Here are 9 crystals of space group P6_3mc that contain carbon with their band gap, density and lattice parameter a. The values were calculated with PBE, using GPAW 26.7.0.

```
crystal,band gap (eV),density (g/cm³),a (Å)
VGaC2,0.459,4.8,3.31
VInC2,0.535,5.5,3.43
NbGaC2,0.374,5.6,3.43
MoC,0.000,7.5,3.53
RuBC,0.000,7.9,2.75
GePb2C,0.000,8.1,4.10
TaGaC2,0.633,8.2,3.44
TaInC2,0.657,8.5,3.56
TaC,0.000,11.4,3.43
```

Take VGaC2 0.459 eV, NbGaC2 0.374 eV, TaGaC2 0.633 eV. Only one element is replaced each time, by the next one down the same group, yet the band gap goes up at some steps and down at others. In this table the lattice parameter a and the band gap show no clear relation to each other. The 3 crystals that contain gallium have a mean band gap of 0.489 eV, the others one of 0.199 eV. With PBE, calculated band gaps are usually smaller than measured ones.